The table contains 12 films that contain scandium. For each crystal it shows the band gap, ionisation energy and electron affinity, calculated with PBEsol in SIESTA. The structures used here are not relaxed with the same method. They were relaxed earlier with r2SCAN.

```
crystal           crystal structure    film  band gap (eV)  ionisation energy (eV)  electron affinity (eV)
YSc4N5(100)                    C2/m  13.9 Å            0.3                    3.60                    3.34
Sc2AlIn3N6(010)                C2/m   9.6 Å            0.4                    3.80                    3.36
Sc2AlN3(001)                 I4/mmm   6.5 Å            0.6                    2.80                    2.15
Sc2GeTe4(100)                 I-4m2   5.8 Å            0.8                    4.92                    4.17
Sc3Al2N5(100)                  C2/m  13.2 Å            0.9                    3.82                    2.96
YSc2AlInN5(010)                Imm2   4.6 Å            1.1                    3.69                    2.63
ScInN2(11-20)                  P3m1   7.1 Å            1.4                    4.39                    2.98
ScGaN2(11-20)                  P3m1  10.1 Å            2.0                    4.16                    2.19
ScInO3(11-20)                  P3m1   8.4 Å            2.1                    5.81                    3.71
ScAl2GaO6(10-10)              P-3m1  10.9 Å            2.5                    6.06                    3.59
ScAlN2(010)                      Cm  15.2 Å            2.7                    4.27                    1.60
Sc2O3(0001)                    R-3c   7.2 Å            4.8                    8.36                    3.59
```

In general, the ionisation energy is higher where the band gap is larger, although there are exceptions. ScGaN2(11-20) and Sc2GeTe4(100) do not follow this tendency. ScGaN2(11-20) has the larger band gap (2.0 eV against 0.8 eV), but its ionisation energy is lower (4.16 eV against 4.92 eV). The 3 crystals that contain oxygen have a mean band gap of 3.1 eV. The mean for the other crystals is 1.1 eV. The largest band gap in the table belongs to Sc2O3(0001) (4.8 eV), and the smallest to YSc4N5(100) (0.3 eV).